**Calculated density of states near the Fermi level, work function and maximum atomic spin moment for films with (100) faces that contain ruthenium**

Below are 7 films with (100) faces that contain ruthenium. For each one, the table gives density of states near the Fermi level, work function and maximum atomic spin moment. The values come from PBE calculations in VASP 6.6.1. The structures used here come from an earlier relaxation with PBEsol.

| crystal | crystal structure | film | DOS within 0.2 eV of the Fermi level (states/eV per atom) | work function (eV) | max. spin moment of an atom (μB) |
|---|---|---|---|---|---|
| Co3Ru3Si3Ge2Pb(100) | – | 14 Å, Pb at the surface | 0.571 | 3.8 | 0.6 |
| Co3Ru3Si3Ge2Sn(100) | – | 14 Å, Sn at the surface | 0.544 | 4.1 | 0.6 |
| Co3PdRu3Si3Ge2(100) | – | 14 Å, Pd at the surface | 0.728 | 4.4 | 1.2 |
| CoRuSiGe(100) | P2_1 | 9.3 Å | 0.597 | 4.4 | 0.0 |
| Fe3CoRu(100) | – | 11 Å, Ru at the surface | 1.176 | 4.7 | 2.5 |
| CoNiRu(100) | P2_1/m | 8.7 Å | 1.577 | 4.7 | 1.4 |
| CoRh2Ru(100) | – | 8 Å, Ru at the surface | 1.528 | 5.2 | 1.4 |

Crystals with a higher density of states near the Fermi level mostly have a larger maximum atomic spin moment as well. Compare CoRuSiGe(100) with Co3Ru3Si3Ge2Sn(100). CoRuSiGe(100) has the higher density of states near the Fermi level: 0.597 states/eV per atom against 0.544 states/eV per atom. Its maximum atomic spin moment is smaller, though: 0.0 μB against 0.6 μB. For the 4 crystals that contain germanium, the mean maximum atomic spin moment comes to 0.6 μB. For all other crystals, it comes to 1.8 μB. Fe3CoRu(100) has the largest maximum atomic spin moment, at 2.5 μB. CoRuSiGe(100) has the smallest, at 0.0 μB.